## Mean nearest-neighbour distance and density of crystals that contain rhodium: calculated values

We calculated the mean nearest-neighbour distance and density of 8 crystals that contain rhodium using PET-MAD-S 1.6 as implemented in UPET 0.3.1. The table below collects the values.

```json
[
  {"crystal": "LiRh3", "structure": "Imm2", "mean nearest-neighbour distance (Å)": 2.595, "density (g/cm³)": 9.920},
  {"crystal": "NbRhO4", "structure": "I4_1md", "mean nearest-neighbour distance (Å)": 1.964, "density (g/cm³)": 6.413},
  {"crystal": "SrRh2Ge2", "structure": "I4/mmm", "mean nearest-neighbour distance (Å)": 2.614, "density (g/cm³)": 7.583},
  {"crystal": "RhBi", "structure": "NiAs type", "mean nearest-neighbour distance (Å)": 2.786, "density (g/cm³)": 12.219},
  {"crystal": "CuRhO2", "structure": "R-3m", "mean nearest-neighbour distance (Å)": 1.882, "density (g/cm³)": 7.039},
  {"crystal": "RhWS2O2", "structure": "Cmmm", "mean nearest-neighbour distance (Å)": 2.125, "density (g/cm³)": 7.480},
  {"crystal": "ZnRh2Ge3", "structure": "Fmm2", "mean nearest-neighbour distance (Å)": 2.568, "density (g/cm³)": 8.694},
  {"crystal": "PdRh", "structure": "R-3m", "mean nearest-neighbour distance (Å)": 2.680, "density (g/cm³)": 12.146}
]
```

The largest mean nearest-neighbour distance belonged to RhBi (2.786 Å), the smallest to CuRhO2 (1.882 Å). The mean nearest-neighbour distance and the density tended to go up together in this table. A counterexample came from NbRhO4 and CuRhO2: with 1.964 Å the mean nearest-neighbour distance of NbRhO4 was larger than the 1.882 Å of CuRhO2, but its density of 6.413 g/cm³ was lower than 7.039 g/cm³.